Calculations with r2SCAN in the unnamed code gave the surface energy, band gap and mean nearest-neighbour distance for 10 films with (100) faces that contain tellurium, which are tabulated below.

| crystal | crystal structure | film | surface energy (J/m²) | band gap (eV) | mean nearest-neighbour distance (Å) |
|---|---|---|---|---|---|
| MgAg2GeTe4(100) | I-42m | 9.5 Å | 0.6 | 0.519 | 2.63 |
| Zn4BeTe2Se3(100) | Imm2 | 6.1 Å | 0.4 | 1.810 | 2.41 |
| AlGaTeO6(100) | P-42_1m | 6.9 Å | 1.5 | 1.780 | 1.86 |
| Ag2HgSiTe4(100) | I-42m | 6.3 Å | 0.3 | 1.220 | 2.57 |
| GaIn3Te4(100) | I-42m | 4.1 Å | 0.2 | 0.869 | 2.90 |
| In2CuAgTe2Se2(100) | C2 | 12.2 Å | 0.6 | 0.893 | 2.54 |
| Cu2SnTe3(100) | Imm2 | 8.6 Å | 0.4 | 0.000 | 2.57 |
| ZrGeTe(100) | P4/nmm | 3.8 Å | 0.8 | 0.000 | 2.74 |
| Sc5GeTe4(100) | I4/m | 9.1 Å | 0.8 | 0.000 | 2.75 |
| Cu2SiTe3(100) | Imm2 | 4.2 Å | 0.3 | 0.873 | 2.47 |

For In2CuAgTe2Se2(100) and Cu2SnTe3(100), the mean nearest-neighbour distance was almost equal (2.54 Å against 2.57 Å), whereas the band gap differed clearly (0.893 eV against 0.000 eV). Crystals with a larger mean nearest-neighbour distance mostly showed a smaller band gap. Against this tendency, the mean nearest-neighbour distance of GaIn3Te4(100) (2.90 Å) exceeded that of Cu2SnTe3(100) (2.57 Å), while the band gap of GaIn3Te4(100), at 0.869 eV, was larger than that of Cu2SnTe3(100), at 0.000 eV. Ag2HgSiTe4(100) and Cu2SiTe3(100) also departed from the trend. Although the mean nearest-neighbour distance of Ag2HgSiTe4(100) (2.57 Å) was larger than that of Cu2SiTe3(100) (2.47 Å), the band gap of Ag2HgSiTe4(100) was larger, at 1.220 eV compared with 0.873 eV. The mean band gap was 0.173 eV among the 3 crystals that contain germanium and 1.064 eV among the others.